Mean nearest-neighbour distance, formation energy and density in crystals of space group Pmmn that contain silver

For 6 crystals of space group Pmmn that contain silver, the mean nearest-neighbour distance, formation energy and density given below were obtained from PBEsol calculations performed in GPAW 26.7.0. The mean atomic mass requires no calculation, since it is fixed by the chemical formula.

| crystal | mean nearest-neighbour distance (Å) | mean atomic mass (u) | formation energy (eV/atom) | density (g/cm³) |
|---|---|---|---|---|
| Ag3Sn | 2.918 | 110.58 | −0.051 | 10.1 |
| Cs3AgGe4 | 2.944 | 99.64 | −0.229 | 4.7 |
| NiAg2Sn | 2.713 | 98.29 | 0.002 | 10.1 |
| Cu2AgSn | 2.702 | 88.42 | 0.003 | 9.6 |
| LiAgAsCl | 2.485 | 56.30 | −0.651 | 4.7 |
| Li2Al3Ag3 | 2.710 | 52.30 | −0.164 | 5.5 |

With 2.944 Å, Cs3AgGe4 shows the largest mean nearest-neighbour distance of the crystals listed, whereas LiAgAsCl shows the smallest mean nearest-neighbour distance, 2.485 Å. Crystals with a larger mean nearest-neighbour distance tend to have a higher mean atomic mass. Comparing Cs3AgGe4 with Ag3Sn gives a counterexample. The mean nearest-neighbour distance of Cs3AgGe4 (2.944 Å) exceeds that of Ag3Sn (2.918 Å), while the mean atomic mass of Cs3AgGe4 (99.64 u) is lower than that of Ag3Sn (110.58 u). Although the mean nearest-neighbour distance of Cu2AgSn (2.702 Å) is close to that of Li2Al3Ag3 (2.710 Å), the mean atomic mass is 88.42 u for Cu2AgSn and 52.30 u for Li2Al3Ag3.